Densities of states near the Fermi level for a set of crystals of space group Pmm2

So far, 10 crystals of space group Pmm2 have been calculated with MS2 in GPAW, and their densities of states near the Fermi level are listed in the table. All structures come from an earlier relaxation with PBEsol. The column of mean atomic masses follows from each formula and needs no calculation.

\begin{tabular}{lrr}
\hline
crystal & DOS within 0.2 eV of the Fermi level (states/eV per atom) & mean atomic mass (u) \\
\hline
InCuTeO & 0.298 & 80 \\
TaNbP2 & 0.165 & 84 \\
NiCu2Ag3Sn2 & 0.332 & 93 \\
TiTaGe2 & 0.426 & 94 \\
Cu3Ag3Sn2 & 0.268 & 94 \\
TaVGe2 & 0.508 & 94 \\
ZrTaGe2 & 0.443 & 104 \\
TaNbGe2 & 0.367 & 105 \\
Cu3Sn2Bi3 & 0.397 & 132 \\
SrHf7 & 0.829 & 167 \\
\hline
\end{tabular}

Where the mean atomic mass is higher, the density of states near the Fermi level is usually higher too. For TaNbGe2 and TaVGe2, things go the other way: TaNbGe2 leads in mean atomic mass with 105 u against 94 u, but its density of states near the Fermi level is lower, at 0.367 states/eV per atom compared with 0.508 states/eV per atom. At 0.829 states/eV per atom, the density of states near the Fermi level of SrHf7 is the highest in the set, while TaNbP2 comes lowest with 0.165 states/eV per atom.